Shear modulus, density, bulk modulus and formation energy for a set of crystals that contain phosphorus

We calculated the shear modulus, density, bulk modulus and formation energy of 8 crystals that contain phosphorus with PET-MAD-S 1.6, using UPET 0.3.1, and collected the results in the table below.

```
crystal               shear modulus (GPa)  density (g/cm³)  bulk modulus (GPa)  formation energy (eV/atom)
K8Sb5P (Cm)                         10.04              3.0                  16                      −0.558
SiPbP2 (P3m1)                        9.17              4.5                  19                      −0.013
In4As3P (Pc)                        25.17              5.4                  58                      −0.376
ZnGeSbP (Pmm2)                      30.74              5.0                  61                      −0.097
LiZnP (half-Heusler)                55.51              3.7                  67                      −0.669
CuPSe (Pnma)                        31.70              5.0                  72                      −0.199
Y4PSe3 (Pm-3m)                      33.05              5.5                  74                      −2.018
Al3GaIn2P6 (P31m)                   40.91              3.5                  75                      −0.559
```

Broadly speaking, the crystals whose shear modulus is higher are the ones whose formation energy is lower. One exception is ZnGeSbP compared with K8Sb5P: ZnGeSbP has the higher shear modulus of the two (30.74 GPa against 10.04 GPa), yet its formation energy is higher (−0.097 eV/atom against −0.558 eV/atom). Looking at the formation energy, SiPbP2 comes out on top with −0.013 eV/atom, and Y4PSe3 comes last with −2.018 eV/atom.